### Volume per atom and maximum atomic spin moment of crystals of three elements

For 9 crystals of three elements, the volume per atom and maximum atomic spin moment were obtained from PBE calculations carried out with VASP, and the results are collected in the following table. The mean atomic mass is obtained from the formula, not from the computational results.

```
crystal,structure,volume per atom (Å³),max. spin moment of an atom (μB),mean atomic mass (u)
Ta3Mn2B,P4_132,14.81,2.7,111
Fe2PtRu,P4/mmm,13.71,2.9,102
VZn9Au4,C2/m,16.29,1.4,102
TlFe3Sn,Pnma,16.59,2.4,98
FeCoPd2,Cm,13.62,3.0,82
Y4Fe9Ge5,R3m,15.61,1.9,68
ScV5Ge5,C2/m,14.86,0.0,60
Mg3Ga7Co2,C2/c,16.85,0.0,57
V3Ni20B6,Fm-3m,9.83,0.0,48
```

For the 4 crystals that contain iron, the maximum atomic spin moment averages 2.5 μB. The other crystals have a mean value of 0.8 μB. As a rule, those crystals whose maximum atomic spin moment is larger also have a mean atomic mass that is higher. An exception is FeCoPd2 compared with VZn9Au4. Its maximum atomic spin moment is larger: 3.0 μB versus 1.4 μB. Its mean atomic mass is lower: 82 u versus 102 u.